**Computed band gap and ionisation energy for films that contain tin**

This table brings together 8 films that contain tin and reports their band gap and ionisation energy, which we compute with TPSS in VASP. The structures we use had previously been relaxed with a different method, r2SCAN.

| crystal | crystal structure | film | band gap (eV) | ionisation energy (eV) |
|---|---|---|---|---|
| Sn3TeSe2(100) | Immm | 8.7 Å | 0.5 | 4.348 |
| GeSnO4(010) | Cmmm | 13.3 Å | 1.2 | 7.444 |
| SnPbTeSe(11-20) | R3m | 8.8 Å | 0.9 | 4.520 |
| NaSnP(11-20) | P6_3mc | 3.9 Å | 0.9 | 3.801 |
| HfSnO4(001) | P2_1/m | 13.6 Å | 2.4 | 6.618 |
| GeSn2Te2Se(11-20) | P3m1 | 4.3 Å | 1.0 | 4.739 |
| SnO2(110) | rutile | 10.1 Å | 1.0 | 7.276 |
| Sn3Te2Se(010) | C2/m | 13.1 Å | 0.6 | 4.459 |

A larger band gap usually goes with a higher ionisation energy, although the trend is not strict. Compare NaSnP(11-20) with Sn3Te2Se(010): the band gap of NaSnP(11-20), 0.9 eV, exceeds that of Sn3Te2Se(010), 0.6 eV, yet the ionisation energy of NaSnP(11-20), 3.801 eV, is lower than the 4.459 eV of Sn3Te2Se(010).